This table gives effective hole mass, minimum direct gap and formation energy for 9 crystals that contain nitrogen. None of these values are measured. They come from r2SCAN calculations carried out in VASP. The mean atomic mass is included for reference. It is fixed by the formula, not computed.

```
crystal	structure	mean atomic mass (u)	hole mass (mₑ)	minimum direct gap (eV)	formation energy (eV/atom)
Sc3Ti2N3O4	I-4m2	28	0.42	0.82	-2.47
AgNO3	R-3c	34	2.35	2.01	1.34
TiZnN2	I-42d	35	0.97	2.84	-1.09
Sc2Al2Ga2InN7	Imm2	35	0.52	1.95	-0.97
YZrNO2	Pmma	45	0.52	1.50	-2.76
Y3GeN3O2	Fmm2	46	0.98	2.91	-2.13
Zn6WMoN8	Pm	49	1.40	2.86	-0.42
Y3Sc2In3N8	Cm	51	0.56	1.64	-1.26
ZnCd2WN4	Pc	66	1.29	1.94	-0.24
```

AgNO3 has the highest formation energy in the table (1.34 eV/atom), and YZrNO2 the lowest (-2.76 eV/atom). The effective hole mass and the formation energy tend to go together in this table: a larger effective hole mass usually comes with a higher formation energy. Compare Y3GeN3O2 with Sc2Al2Ga2InN7. Although Y3GeN3O2 has the larger effective hole mass (0.98 mₑ versus 0.52 mₑ), its formation energy of -2.13 eV/atom is lower than the -0.97 eV/atom of Sc2Al2Ga2InN7. Of the crystals in the table, 3 contain yttrium. Their mean formation energy is -2.05 eV/atom, while the others average -0.64 eV/atom.